All entries in the table come from LDA calculations in CP2K and give the work function and density of states near the Fermi level of 9 films that contain titanium. All calculations used structures relaxed beforehand with PBE.

| crystal | crystal structure | film | work function (eV) | DOS within 0.2 eV of the Fermi level (states/eV per atom) |
|---|---|---|---|---|
| TiZn2Cu(110) | – | 8 Å, Ti at the surface | 4.76 | 1.1 |
| TiAl3Ni2(10-10) | P-3m1 | 7.2 Å | 4.33 | 0.9 |
| TiSi(100) | Pnma | 13.1 Å | 3.15 | 0.5 |
| TiMoN(100) | I-4m2 | 8.5 Å | 4.08 | 0.8 |
| TiMoC(11-20) | P3m1 | 6.0 Å | 3.77 | 0.9 |
| Ti3Al2Ga(001) | P2/m | 6.9 Å | 4.51 | 1.3 |
| ZrTi3N4(010) | C2/m | 6.1 Å | 3.54 | 0.5 |
| TiV4Si3(101) | I4/mcm | 8.5 Å | 4.55 | 0.9 |
| ZrTi2N3(110) | I4/mmm | 6.6 Å | 3.12 | 0.4 |

Of all entries, Ti3Al2Ga(001) has the highest density of states near the Fermi level, at 1.3 states/eV per atom, and ZrTi2N3(110) the lowest density of states near the Fermi level, at 0.4 states/eV per atom. Across the table, a larger work function and a higher density of states near the Fermi level generally occur together. TiZn2Cu(110) runs against this trend: its work function is larger than that of Ti3Al2Ga(001) (4.76 eV against 4.51 eV), yet its density of states near the Fermi level is lower (1.1 states/eV per atom against 1.3 states/eV per atom). For Ti3Al2Ga(001) and TiV4Si3(101), the work function is almost the same, 4.51 eV and 4.55 eV, whereas the density of states near the Fermi level is clearly different, 1.3 states/eV per atom and 0.9 states/eV per atom.